## Outward shift of the neighbours, defect formation energy and maximum gap near the Fermi level of point defects in crystals that contain hafnium

The table lists outward shift of the neighbours, defect formation energy and maximum gap near the Fermi level for 6 point defects in crystals that contain hafnium, calculated with PBE+D3(BJ) in GPAW 26.7.0.

```
crystal    crystal structure                                                                  defect  mean outward shift of neighbours (Å)  defect formation energy (eV)  max. gap near the Fermi level (eV)
HfSeS                   P3m1                                            Hf vacancy, cell of 26 atoms                                  0.19                           7.2                               1.051
ZrHf2S6                P-3m1                                      S-on-Zr antisite, cell of 36 atoms                                 -0.06                           6.2                               0.881
HfSe2              CdI2 type  Hf vacancy, +1.5% biaxial strain in the (0001) plane, cell of 26 atoms                                  0.05                           6.1                               0.546
HfTiSn2S8               P3m1                        S-on-Sn antisite (site 2 of 2), cell of 36 atoms                                 -0.11                           2.6                               0.449
ZrHfS4                  P2/m                                     Hf-on-Zr antisite, cell of 24 atoms                                 -0.01                           0.0                               0.739
ZrHfSe2S2                 Pm              S-on-Se antisite (next to 2 Hf and 1 Zr), cell of 24 atoms                                 -0.03                          -0.5                               0.516
```

The Hf vacancy in HfSeS tops the table in defect formation energy with 7.2 eV, while the S-on-Se antisite in ZrHfSe2S2 comes last with -0.5 eV. Crystals with a larger maximum gap near the Fermi level mostly have a higher defect formation energy as well. An exception appears with the Hf-on-Zr antisite in ZrHfS4 (maximum gap near the Fermi level 0.739 eV, defect formation energy 0.0 eV) and the Hf vacancy in HfSe2 (maximum gap near the Fermi level 0.546 eV, defect formation energy 6.1 eV): the crystal with the larger maximum gap near the Fermi level, the Hf-on-Zr antisite in ZrHfS4, has the lower defect formation energy. For the 3 crystals that contain zirconium, the mean defect formation energy is 1.9 eV. For all other crystals it is 5.3 eV.

The defects are neutral, and their energies refer to atoms exchanged with the pure elements.